Calculated formation energy and maximum atomic spin moment for crystals of space group Pm that contain rhodium

VASP 6.6.1 was used with PBEsol to calculate formation energy and maximum atomic spin moment. The calculations cover 7 crystals of space group Pm that contain rhodium. The table below gives the results. The column for mean atomic mass does not come from the calculations. It is derived from the formula of each crystal.

```
crystal    mean atomic mass (u)  formation energy (eV/atom)  max. spin moment of an atom (μB)
Fe7Ni3Rh4                  69.9                        0.00                             2.555
CoNiRhRu                   80.4                        0.11                             1.750
Co10NiRh5                  72.7                        0.04                             1.720
Co6NiRh                    64.4                        0.05                             1.710
CoRh                       80.9                        0.08                             1.707
MnRhB2P2                   40.2                       -0.17                             1.633
Fe2PtRhB4                  56.6                       -0.27                             0.804
```

The formation energy is highest for CoNiRhRu (0.11 eV/atom) and lowest for Fe2PtRhB4 (-0.27 eV/atom). The formation energy and the mean atomic mass mostly rise together. Where the formation energy is higher, the mean atomic mass is usually higher too. Compare CoNiRhRu with CoRh. The formation energy is 0.11 eV/atom for CoNiRhRu and 0.08 eV/atom for CoRh, so it is higher for CoNiRhRu. The mean atomic mass is 80.4 u for CoNiRhRu and 80.9 u for CoRh, which is lower for CoNiRhRu. Averaged over the 4 crystals that contain cobalt, the formation energy is 0.07 eV/atom. Averaged over the others, it is -0.15 eV/atom.